Table of Fermi velocity and density of states near the Fermi level for crystals of space group P-3m1

The table below gives the Fermi velocity and density of states near the Fermi level of 8 crystals of space group P-3m1, as calculated with LDA (VWN) in FLEUR. The crystal structures had previously been relaxed with rev-vdW-DF2, and these calculations were made on the relaxed structures. The values of mean atomic mass are taken from the formula of each crystal and were not calculated.

| crystal | mean Fermi velocity (×10⁵ m/s) | mean atomic mass (u) | DOS within 0.2 eV of the Fermi level (states/eV per atom) |
|---|---|---|---|
| P | 6.8 | 31 | 0.21 |
| B2SbN | 9.8 | 39 | 0.29 |
| B2PN | 9.7 | 17 | 0.29 |
| Al2PN | 9.7 | 25 | 0.30 |
| Ga2PN | 8.9 | 46 | 0.34 |
| In2PN | 6.7 | 69 | 0.41 |
| CrTe2 | 4.9 | 102 | 0.53 |
| FeCl2 | 1.4 | 42 | 0.83 |

As a rule, the density of states near the Fermi level and the Fermi velocity move in opposite directions in this table, although individual crystals may depart from this. The tendency does not hold for Al2PN and P. With a density of states near the Fermi level of 0.30 states/eV per atom, Al2PN lies above P at 0.21 states/eV per atom, yet the Fermi velocity of Al2PN is higher, with 9.7 ×10⁵ m/s against 6.8 ×10⁵ m/s.